Calculations with SevenNet-l3i5 in SevenNet 0.13.0 supplied the bulk modulus, elastic constant C11 and elastic constant C33 of the 9 crystals that contain nickel shown in the table.

| crystal | bulk modulus (GPa) | C11 (GPa) | C33 (GPa) |
|---|---|---|---|
| Sr2NiCuSb2 (P-6m2) | 53 | 103 | 64.0 |
| MnFeNi (I4mm) | 371 | 566 | 378.4 |
| Co2Ni2Pd (R-3m) | 191 | 322 | 360.3 |
| Al3NiPtRu (P4mm) | 178 | 221 | 211.0 |
| Ni2Pd (CdI2 type) | 174 | 276 | 328.7 |
| MnFeNi6 (P4/mmm) | 177 | 312 | 228.9 |
| InNi4Si (P-6m2) | 159 | 211 | 261.1 |
| Mg2GaNi3 (R-3m) | 114 | 172 | 190.6 |
| MnNiTe2 (R-3m) | 97 | 144 | 110.4 |

A higher bulk modulus tends to go with a higher elastic constant C11, although not in every case. Al3NiPtRu has a higher bulk modulus than Ni2Pd (178 GPa against 174 GPa), yet its elastic constant C11 is lower, at 221 GPa against 276 GPa. The bulk modulus ranges from 53 GPa for Sr2NiCuSb2 to 371 GPa for MnFeNi.